### Band gap, density of states near the Fermi level and surface energy across films with (110) faces

The table lists the band gap, density of states near the Fermi level and surface energy of 13 films with (110) faces, which we calculate with r2SCAN in VASP.

```
crystal        crystal structure    film  band gap (eV)  DOS within 0.2 eV of the Fermi level (states/eV per atom)  surface energy (J/m²)
NbW4(110)                 I4/mmm   6.7 Å           0.00                                                       0.92                    3.4
WMo(110)               CsCl type   4.4 Å           0.00                                                       0.97                    3.1
Ti4CO(110)                I4_1md   9.9 Å           0.00                                                       0.95                    2.8
TiAlCoRu(110)              F-43m  10.4 Å           0.00                                                       0.51                    2.8
TiAlRu2(110)              P4/mmm   4.3 Å           0.00                                                       1.10                    2.6
HfAl(110)                   Cmcm   9.3 Å           0.00                                                       0.83                    2.3
Y4TaN5(110)                   I4  15.8 Å           0.00                                                       0.36                    1.9
ScH2(110)               fluorite  10.0 Å           0.00                                                       0.24                    1.3
Th(110)                      fcc   8.8 Å           0.00                                                       1.40                    1.3
ThGe2(110)              I4_1/amd   5.7 Å           0.00                                                       0.51                    0.8
LiHg(110)              CsCl type  11.5 Å           0.00                                                       0.37                    0.6
PaSO(110)           half-Heusler   6.3 Å           0.00                                                       2.05                    0.4
GaSnTe2(110)              P4/mmm  12.2 Å           0.00                                                       0.43                    0.2
```

No consistent trend links the surface energy to the density of states near the Fermi level among the crystals listed. NbW4(110) has the highest surface energy in the table (3.4 J/m²), and GaSnTe2(110) has the lowest surface energy (0.2 J/m²). For the 3 crystals that contain titanium, we find a mean surface energy of 2.7 J/m². The remaining crystals average 1.5 J/m².